Table of outward shift of the neighbours and maximum shift of a host atom for antimony vacancies

Listed below are 8 antimony vacancies with their outward shift of the neighbours and maximum shift of a host atom, all calculated with PET-OMat-S+D3(BJ) using UPET 0.3.1.

```
crystal	crystal structure	defect	mean outward shift of neighbours (Å)	max. shift of a host atom (Å)
Sb2Te3	R-3m	Sb vacancy, cell of 34 atoms	-0.032	0.150
BiSb3Se6	R3m	Sb vacancy (site 1 of 3), cell of 29 atoms	0.003	0.158
Bi2Sb4Te7Se2	Cm	Sb vacancy (site 3 of 4), cell of 29 atoms	-0.064	0.173
BiSb3Te4Se2	–	Sb vacancy (next to 3 Se and 3 Te), sheet, cell of 19 atoms	-0.063	0.342
Sb2Te2S	R3m	Sb vacancy (3-fold site), cell of 34 atoms	0.301	0.343
Ga3SbAs2	P3m1	Sb vacancy, cell of 23 atoms	-0.219	0.736
AlInSbAs	R3m	Sb vacancy, −1.2% biaxial strain in the (0001) plane, cell of 27 atoms	-0.210	0.977
Al5GaSb6	P3m1	Sb vacancy (site 4 of 6), cell of 47 atoms	-0.538	1.056
```

Of all entries, the Sb vacancy in Al5GaSb6 has the largest maximum shift of a host atom (1.056 Å) and the Sb vacancy in Sb2Te3 the smallest maximum shift of a host atom (0.150 Å). Crystals with a larger maximum shift of a host atom tend to have a smaller outward shift of the neighbours. The Sb vacancy in Sb2Te2S has a larger maximum shift of a host atom than the Sb vacancy in Sb2Te3, 0.343 Å against 0.150 Å. Its outward shift of the neighbours is nevertheless larger, 0.301 Å against -0.032 Å. The maximum shift of a host atom is almost equal for the Sb vacancy in BiSb3Te4Se2 and the Sb vacancy in Sb2Te2S, at 0.342 Å and 0.343 Å. Their outward shifts of the neighbours differ clearly, at -0.063 Å and 0.301 Å. For the 4 crystals that contain tellurium, the mean maximum shift of a host atom is 0.252 Å, against 0.732 Å for the rest.